Each of the 7 crystals that contain nitrogen in the table was calculated with TPSS in VASP, and the table gives the resulting density and mean nearest-neighbour distance.

| crystal | density (g/cm³) | mean nearest-neighbour distance (Å) |
|---|---|---|
| Sc5InN6 (P2/m) | 5.0 | 2.2481 |
| TiNbCrN3 (Imm2) | 6.6 | 2.0916 |
| Ta2NbN3 (P-62m) | 11.8 | 2.0911 |
| GaAlN2 (Pmn2_1) | 4.7 | 1.9075 |
| ZrHf3N2 (Amm2) | 11.7 | 2.2306 |
| TiMoN2 (P312) | 7.2 | 2.1500 |
| Mn2Hg2N (Cmmm) | 10.0 | 2.3152 |

In mean nearest-neighbour distance, the table spans from GaAlN2, at 1.9075 Å, up to Mn2Hg2N, at 2.3152 Å. In this table, mean nearest-neighbour distance and density show no clear relation to each other. Although the mean nearest-neighbour distance of TiNbCrN3 (2.0916 Å) is close to that of Ta2NbN3 (2.0911 Å), the two differ noticeably in density, with 6.6 g/cm³ against 11.8 g/cm³.